Calculated work function and density of states near the Fermi level of films with (101) faces

In this section we turn to 6 films with (101) faces, whose work function and density of states near the Fermi level were calculated with WC using SIESTA 5.4.2 and are set out in the table below. All structures had first been relaxed with r2SCAN, and the present calculations were carried out on these relaxed structures.

```
crystal        crystal structure    film  work function (eV)  DOS within 0.2 eV of the Fermi level (states/eV per atom)
Zr2Rh(101)                I4/mcm   8.4 Å               3.184                                                       1.26
Zr2Fe(101)                I4/mcm   4.2 Å               3.113                                                       1.25
Sc3AlCu2(101)             P4/mmm   9.2 Å               2.984                                                       1.18
Nb8Ru(101)                I4/mmm   9.2 Å               3.263                                                       1.03
BaRh2As2(101)             I4/mmm  11.5 Å               3.730                                                       0.53
VO2(101)                  rutile   4.8 Å               5.060                                                       0.23
```

The work function broadly moves against the density of states near the Fermi level, so that crystals whose density of states near the Fermi level is higher tend to have a work function that is smaller. The tendency does not hold everywhere. Compared with Sc3AlCu2(101), Zr2Rh(101) has the higher density of states near the Fermi level (1.26 states/eV per atom against 1.18 states/eV per atom) but a work function that is larger, 3.184 eV against 2.984 eV. The largest work function in the table belongs to VO2(101) and the smallest to Sc3AlCu2(101), the two values being 5.060 eV and 2.984 eV.